## Point defects in crystals that contain selenium: maximum shift of a host atom, gap between filled and empty levels and outward shift of the neighbours

I calculated the maximum shift of a host atom, gap between filled and empty levels and outward shift of the neighbours of 7 point defects in crystals that contain selenium with rev-vdW-DF2 in Quantum ESPRESSO 7.5, and the results are in the table below.

| crystal | crystal structure | defect | max. shift of a host atom (Å) | gap between filled and empty levels (eV) | mean outward shift of neighbours (Å) |
|---|---|---|---|---|---|
| MoTeSe | P-6m2 | Te-on-Se antisite, cell of 24 atoms | 0.05 | 0.6 | 0.05 |
| Mo2SeS3 | P-6m2 | S vacancy (site 2 of 3), cell of 35 atoms | 0.08 | 0.2 | 0.00 |
| Mo4Se7S | Pm | S-on-Se antisite (site 4 of 7), cell of 24 atoms | 0.02 | 0.8 | -0.02 |
| WMoTe3Se | P3m1 | Se-on-Te antisite (site 2 of 3), cell of 24 atoms | 0.05 | 0.5 | -0.04 |
| Ge4TeSe2S | Pm | S-on-Se antisite (site 1 of 2), cell of 32 atoms | 0.11 | 0.7 | -0.09 |
| Mo2Te3Se | P3m1 | Mo-on-Te antisite (site 3 of 3), cell of 24 atoms | 0.14 | 0.0 | -0.13 |
| Ge4SnTe4Se | R3m | Te vacancy (site 1 of 4), cell of 29 atoms | 0.47 | 0.0 | -0.19 |

On average, the gap between filled and empty levels is 0.6 eV for the 3 crystals that contain sulfur and 0.3 eV for the remaining ones. There is a general tendency for the gap between filled and empty levels to fall as the maximum shift of a host atom rises, though not in every case. The S-on-Se antisite in Ge4TeSe2S and the Se-on-Te antisite in WMoTe3Se go against this. The maximum shift of a host atom of the S-on-Se antisite in Ge4TeSe2S is larger (0.11 Å against 0.05 Å), but its gap between filled and empty levels is larger than that of the Se-on-Te antisite in WMoTe3Se (0.7 eV against 0.5 eV).